# Results for crystals of four elements: mean nearest-neighbour distance and density

For 12 crystals of four elements, the mean nearest-neighbour distance and density were computed with CP2K using PBE+D3. The values are collected in the table below. The mean atomic mass is not a calculated result. It follows directly from the chemical formula.

```
crystal,mean atomic mass (u),mean nearest-neighbour distance (Å),density (g/cm³)
AlInSbP (Pmm2),73.6,2.538,4.436
Al2In4Sb3P3 (P3m1),81.0,2.591,4.663
AlCuAsBr (R3m),61.3,2.469,4.714
GaInAsP (P3m1),72.6,2.459,4.862
GaInAsP (Pmc2_1),72.6,2.451,4.884
CuAgAs2S2 (Pmn2_1),64.2,2.313,5.027
Sn3TeSeS4 (P3m1),76.8,2.683,5.028
NaLaSbI (P4/mmm),102.6,3.211,5.048
CdSnAsP (R3m),84.3,2.589,5.058
Li4ZnCd3As4 (P-43m),60.8,2.641,5.146
CdCu2SnO4 (C2/m),52.8,1.939,6.041
Bi6Te4Se3S2 (Cm),137.7,2.969,7.354
```

Where the mean atomic mass is higher, the mean nearest-neighbour distance is usually larger too. A comparison of GaInAsP (P3m1) with Li4ZnCd3As4 runs the other way. With 72.6 u against 60.8 u, the mean atomic mass of GaInAsP (P3m1) is higher, while its mean nearest-neighbour distance, 2.459 Å against 2.641 Å, is smaller. At the upper end of the mean nearest-neighbour distance values stands NaLaSbI with 3.211 Å. The lower end is held by CdCu2SnO4, with 1.939 Å.